Calculated values of band gap, ionisation energy and electron affinity follow for 9 films that contain magnesium. Method: PBEsol. Program: Quantum ESPRESSO.

```
crystal            crystal structure                     film  band gap (eV)  ionisation energy (eV)  electron affinity (eV)
Mg2Si(111)              antifluorite                   18.3 Å           0.32                   3.311                    2.99
MgCdSe2(11-20)                  R-3m                    7.9 Å           0.55                   5.072                    4.52
Mg3NiC4(010)                    Immm                    4.3 Å           0.66                   4.014                    3.35
KMgAs(11-20)                  P6_3mc                    6.7 Å           0.75                   3.791                    3.04
CaMg2Bi2(11-20)                P-3m1                    4.7 Å           1.22                   4.537                    3.31
Mg3Hg2SeS4(11-20)                R3m                    8.2 Å           1.54                   5.763                    4.22
MgZn3Cd2S6(10-10)               P31m                   17.6 Å           2.06                   6.118                    4.06
MgZnTe2(11-20)                  P3m1                   11.0 Å           2.08                   5.520                    3.44
Mg2Ge3O8(100)                      –  10 Å, Mg at the surface           3.21                   5.536                    2.32
```

In most cases, a higher ionisation energy goes with a larger band gap. An exception: MgCdSe2(11-20) has a higher ionisation energy than KMgAs(11-20) (5.072 eV, 3.791 eV), but a smaller band gap (0.55 eV, 0.75 eV). The band gap of Mg2Ge3O8(100) is the largest in the set (3.21 eV). The band gap of Mg2Si(111) is the smallest (0.32 eV).